For 9 crystals of space group P2, the formation energy, density and lattice parameter a below were calculated with LDA using SIESTA.

```
crystal     formation energy (eV/atom)  density (g/cm³)  a (Å)
HfTi2VO8                       -3.4758              5.5  5.339
ZnCdMo2O8                      -2.2256              6.1  4.787
TiTaMoSi6                      -0.6101              6.7  4.659
AgAuSn6Bi2                     -0.0115              9.3  6.594
AuPdSn6Bi2                     -0.1403              9.6  6.534
GeSn3Pb4                        0.2041              7.3  6.558
Si10GeSn5                       0.1172              4.1  5.751
Si4GeSn3                        0.1258              4.5  5.828
TiTaVSi6                       -0.6107              6.2  4.617
```

A larger lattice parameter a tends to go with a higher formation energy. The tendency fails for HfTi2VO8 compared with TiTaMoSi6: lattice parameter a 5.339 Å against 4.659 Å, yet formation energy -3.4758 eV/atom against -0.6101 eV/atom, so its formation energy is lower despite its larger lattice parameter a. Of the crystals, 5 contain tin. Their mean formation energy is 0.0591 eV/atom, against -1.7306 eV/atom for the rest.